This table lists band gap and effective electron mass for 9 crystals that contain oxygen, all calculated with mBJ in VASP 6.6.1. Before any of this, the crystal structures were relaxed using PBE.

| crystal | structure | band gap (eV) | electron mass (mₑ) |
|---|---|---|---|
| Cu2PbO2 | I4_1/amd | 0.807 | 0.408 |
| KBiO2 | R-3m | 1.939 | 0.454 |
| Zr2HfGeO8 | Pmm2 | 2.238 | 0.488 |
| HfSi2Ge2Sn3O16 | Pmm2 | 3.065 | 0.323 |
| Mg4Zn3O7 | R3m | 4.007 | 0.458 |
| BaSrHf2O6 | P4/mmm | 5.087 | 0.568 |
| SnSiO4 | C222_1 | 5.132 | 0.819 |
| ZrHf2SnO8 | P-42m | 5.206 | 1.880 |
| CsAsH2O4 | P2_1/m | 6.304 | 0.843 |

There's a general trend here: the larger the band gap, the larger the effective electron mass, more or less. One exception is HfSi2Ge2Sn3O16 against KBiO2: HfSi2Ge2Sn3O16 has the larger band gap (3.065 eV versus 1.939 eV), but its effective electron mass is smaller, 0.323 mₑ versus 0.454 mₑ.